Computed density and mean nearest-neighbour distance of crystals of space group P6_3/mcm

This table collects calculated values of density and mean nearest-neighbour distance for 8 crystals of space group P6_3/mcm. The calculations used PET-MAD-S 1.6 as implemented in UPET 0.3.1. The formula alone fixes the mean atomic mass listed in the table.

```
crystal   mean atomic mass (u)  density (g/cm³)  mean nearest-neighbour distance (Å)
Ta5N6                       90           13.474                               2.1478
Nb5P6                       59            5.864                               2.5135
Zr5Bi4                     144            9.966                               2.9897
Nb5N6                       50            7.431                               2.1511
Ti5Ga4                      58            6.028                               2.6406
Li2CO3                      12            2.549                               1.5674
Zr5AlSn3                    93            7.191                               2.8805
Zr5Sb4                     105            7.783                               2.9234
```

The mean nearest-neighbour distance ranges from 1.5674 Å for Li2CO3 to 2.9897 Å for Zr5Bi4. The mean nearest-neighbour distance broadly follows the mean atomic mass. The tendency does not hold for Ta5N6 and Ti5Ga4. Although the mean atomic mass is higher for Ta5N6, at 90 u compared with 58 u, its mean nearest-neighbour distance of 2.1478 Å is smaller than the 2.6406 Å of Ti5Ga4.